The effective electron mass, effective hole mass, electron affinity and ionisation energy of sheets that contain selenium from calculation

Calculated values of effective electron mass, effective hole mass, electron affinity and ionisation energy for 6 sheets that contain selenium are collected in the table. All calculations used PBE and were run in CP2K. All structures were first relaxed with PBE+D3(BJ) and then used for these calculations.

```
crystal             form  electron mass (mₑ)  hole mass (mₑ)  electron affinity (eV)  ionisation energy (eV)
PtSnSe2S2   single layer               0.503             0.4                   4.668                    5.44
HfSn2Se6    single layer               0.404             0.3                   5.566                    5.92
W2SeS3      single layer               0.389             0.4                   3.616                    5.47
HfSeS           2 layers               0.388             0.2                   5.243                    5.87
ZrHf3Se4S4      2 layers               0.361             0.2                   5.243                    5.81
ZrHf3Se7S       2 layers               0.324             0.2                   5.245                    5.68
```

At the top of the ionisation energy scale stands HfSn2Se6 with 5.92 eV, at the bottom PtSnSe2S2 with 5.44 eV. Crystals with a higher ionisation energy tend to have a larger electron affinity as well. HfSeS is an exception: its ionisation energy is higher than that of ZrHf3Se7S (5.87 eV against 5.68 eV), yet its electron affinity is smaller (5.243 eV against 5.245 eV).